**Calculated ionisation energy and band gap for a set of sheets that contain selenium**

Calculations with vdW-DF-C09 in SIESTA provided the ionisation energy and band gap of the 7 sheets that contain selenium collected in the following table.

<table>
<tr><th>crystal</th><th>form</th><th>ionisation energy (eV)</th><th>band gap (eV)</th></tr>
<tr><td>In2SeS</td><td>single layer</td><td>6.307</td><td>1.820</td></tr>
<tr><td>WMoSe4</td><td>single layer</td><td>5.501</td><td>1.575</td></tr>
<tr><td>GeSe</td><td>single layer</td><td>4.630</td><td>1.172</td></tr>
<tr><td>Sn3Se2S4</td><td>single layer</td><td>6.340</td><td>0.919</td></tr>
<tr><td>MoSe2</td><td>5 layers</td><td>5.117</td><td>0.885</td></tr>
<tr><td>ZrHf2Se6</td><td>2 layers</td><td>5.608</td><td>0.415</td></tr>
<tr><td>PtSe2</td><td>2 layers</td><td>5.131</td><td>0.340</td></tr>
</table>

Of all the entries, In2SeS shows the largest band gap (1.820 eV), while PtSe2 shows the smallest band gap (0.340 eV). No evident connection between the band gap and the ionisation energy can be discerned in these data.